In the following table, 14 crystals of two elements are compared by their linear thermal expansion coefficient at 300 K and maximum zone-centre phonon frequency without LO shift. These values come from calculations with PBEsol in VASP.

```
crystal              linear thermal expansion at 300 K (×10⁻⁶/K)  max. phonon at Γ, no LO shift (cm⁻¹)
HfPd2 (I4/mmm)                                              9.93                                   193
AlNi (CsCl type)                                           11.80                                   303
Bi4S3 (R-3m)                                               15.20                                   235
Si3Sn (R3m)                                                 3.84                                   465
BAs (wurtzite)                                              3.89                                   701
InAs (rock salt)                                           18.16                                   122
Al2S3 (R-3c)                                                8.30                                   411
SrPd2 (cubic Laves)                                        12.80                                   221
PdTe (NiAs type)                                           12.44                                   185
NiRh3 (P-6m2)                                               8.43                                   272
TaAs2 (I4/mmm)                                             10.90                                   219
GeO2 (I-42d)                                                3.59                                   895
CaPd5 (P6/mmm)                                             10.02                                   280
NbN (I4_1md)                                                4.23                                   587
```

Of the crystals in the table, GeO2 has the highest maximum zone-centre phonon frequency without LO shift, at 895 cm⁻¹, and InAs has the lowest maximum zone-centre phonon frequency without LO shift, at 122 cm⁻¹. When the crystals are compared, those with a larger linear thermal expansion coefficient at 300 K usually show a lower maximum zone-centre phonon frequency without LO shift, though there may be exceptions. AlNi departs from this tendency: its linear thermal expansion coefficient at 300 K is larger than that of HfPd2 (11.80 ×10⁻⁶/K against 9.93 ×10⁻⁶/K), yet its maximum zone-centre phonon frequency without LO shift is higher (303 cm⁻¹ against 193 cm⁻¹). Another case that does not fit is the comparison of Bi4S3 with PdTe. Here Bi4S3 reaches a larger linear thermal expansion coefficient at 300 K of 15.20 ×10⁻⁶/K, compared with 12.44 ×10⁻⁶/K for PdTe, and yet its maximum zone-centre phonon frequency without LO shift of 235 cm⁻¹ is higher than the 185 cm⁻¹ of PdTe. The 4 crystals that contain palladium have a mean maximum zone-centre phonon frequency without LO shift of 220 cm⁻¹, while the others have a mean maximum zone-centre phonon frequency without LO shift of 421 cm⁻¹.